The densities of states near the Fermi level shown here for 11 crystals that contain oxygen come from LDA calculations run in GPAW. Before these calculations, all structures had been relaxed with PBEsol. The mean atomic mass isn't a calculated result. It follows directly from the formula.

| crystal | mean atomic mass (u) | DOS within 0.2 eV of the Fermi level (states/eV per atom) |
|---|---|---|
| Sr2HfNbO6 (P4/mmm) | 54.26 | 0.2 |
| SrCaCu2O4 (P4/mmm) | 39.85 | 0.2 |
| TiNb2O6 (P-3m1) | 36.63 | 0.7 |
| SrNbO3 (cubic perovskite) | 45.70 | 0.2 |
| TaNbO4 (Cmmm) | 56.31 | 0.5 |
| YAgSeO (R3m) | 72.94 | 0.0 |
| FeSbO3 (R3c) | 45.12 | 0.7 |
| Ba2NbVO6 (P4/mmm) | 51.45 | 0.3 |
| HfNbO4 (R-3m) | 55.90 | 1.0 |
| RhO2 (I4_1/amd) | 44.97 | 0.7 |
| TiAg2HgO4 (P-3m1) | 66.02 | 0.9 |

HfNbO4 comes out on top for density of states near the Fermi level with 1.0 states/eV per atom, while YAgSeO sits at the bottom with 0.0 states/eV per atom. The density of states near the Fermi level doesn't follow the mean atomic mass in any obvious pattern across this table. The 3 crystals that contain strontium have a mean density of states near the Fermi level of 0.2 states/eV per atom, the others one of 0.6 states/eV per atom. Compare SrNbO3 and FeSbO3: almost the same mean atomic mass, at 45.70 u and 45.12 u, but a density of states near the Fermi level of 0.2 states/eV per atom against 0.7 states/eV per atom.